Films with (11-20) faces that contain sulfur: mean nearest-neighbour distance, surface energy and minimum direct gap

The values in the table are not measured but calculated: mean nearest-neighbour distance, surface energy and minimum direct gap for 13 films with (11-20) faces that contain sulfur, obtained with PBEsol in VASP 6.6.1.

\begin{tabular}{lrrrrr}
\hline
crystal & crystal structure & film & mean nearest-neighbour distance (Å) & surface energy (J/m²) & minimum direct gap (eV) \\
\hline
Y2SO2(11-20) & P-3m1 & 7.5 Å & 2.277 & 1.274 & 2.642 \\
Mg3ZnS4(11-20) & P-6m2 & 4.2 Å & 2.369 & 0.505 & 2.653 \\
MgZnSeS(11-20) & P3m1 & 10.0 Å & 2.375 & 0.449 & 2.462 \\
MgZn2SeS2(11-20) & P3m1 & 3.9 Å & 2.278 & 0.400 & 2.786 \\
Mg2ZnCdS4(11-20) & R-3m & 3.7 Å & 2.341 & 0.395 & 2.808 \\
Ge4SnTe2S3(11-20) & R3m & 6.0 Å & 2.486 & 0.393 & 0.615 \\
Cd2HgS3(11-20) & P3m1 & 8.3 Å & 2.473 & 0.349 & 1.285 \\
SnPb4Se3S2(11-20) & R-3m & 8.5 Å & 2.753 & 0.347 & 0.871 \\
Cd4HgSe4S(11-20) & R3m & 6.4 Å & 2.561 & 0.342 & 1.303 \\
Mg3Te2S(11-20) & P3m1 & 10.9 Å & 2.578 & 0.333 & 2.262 \\
ZnHgSeS(11-20) & R3m & 4.1 Å & 2.341 & 0.247 & 1.732 \\
Hg5Se4S(11-20) & R3m & 6.5 Å & 2.576 & 0.228 & 0.704 \\
Zn2TeS(11-20) & P3m1 & 4.0 Å & 2.324 & 0.223 & 2.935 \\
\hline
\end{tabular}

Crystals with a larger minimum direct gap mostly have a smaller mean nearest-neighbour distance. A case that runs against it is Mg2ZnCdS4(11-20), whose minimum direct gap of 2.808 eV exceeds the 2.642 eV of Y2SO2(11-20), while its mean nearest-neighbour distance of 2.341 Å is larger than the value for Y2SO2(11-20), 2.277 Å. Looking down the minimum direct gap column, the largest value belongs to Zn2TeS(11-20) (2.935 eV) and the smallest to Ge4SnTe2S3(11-20) (0.615 eV).